The ionisation energy, surface energy and mean nearest-neighbour distance of 12 films that contain sodium are shown below. They were computed with VASP 6.6.1 at the r2SCAN level.

```
crystal,crystal structure,film,ionisation energy (eV),surface energy (J/m²),mean nearest-neighbour distance (Å)
NaNO2(110),Imm2,6.1 Å,6.066,0.2,1.539
NaBF4(001),Cmcm,3.5 Å,9.618,0.2,1.562
NaIO4(001),I4_1/a,11.7 Å,8.681,0.3,1.890
Na2PtC2(11-20),P-3m1,9.1 Å,3.382,0.5,1.900
NaNiO2(100),C2/m,7.5 Å,5.786,1.3,1.970
NaBiF6(001),Fm-3m,4.3 Å,10.299,0.1,2.036
NaS(11-20),P6_3/mmc,8.9 Å,4.191,0.5,2.449
RbNaF2(110),P4/mmm,10.6 Å,5.797,0.0,2.450
Na3SbS4(001),I-43m,7.1 Å,6.690,0.3,2.545
NaLuS2(11-20),R-3m,7.7 Å,5.319,0.9,2.619
NaAlGe(100),P4/nmm,12.4 Å,3.363,0.6,2.731
BaNa2S2(11-20),P-3m1,9.1 Å,4.518,0.6,2.804
```

Most crystals with a higher surface energy show a lower ionisation energy. NaNiO2(100) goes against this tendency when set beside Na2PtC2(11-20). Its surface energy is higher (1.3 J/m² against 0.5 J/m²). Its ionisation energy is higher (5.786 eV against 3.382 eV). The comparison of NaIO4(001) with RbNaF2(110) also runs against the tendency. The surface energy of NaIO4(001) is 0.3 J/m², and that of RbNaF2(110) is 0.0 J/m². The ionisation energy of NaIO4(001), however, is higher, at 8.681 eV compared with 5.797 eV. Of the crystals in the table, NaBiF6(001) has the highest ionisation energy, at 10.299 eV. NaAlGe(100) has the lowest, at 3.363 eV. The 3 crystals that contain fluorine have a mean ionisation energy of 8.571 eV. The others have a mean of 5.333 eV.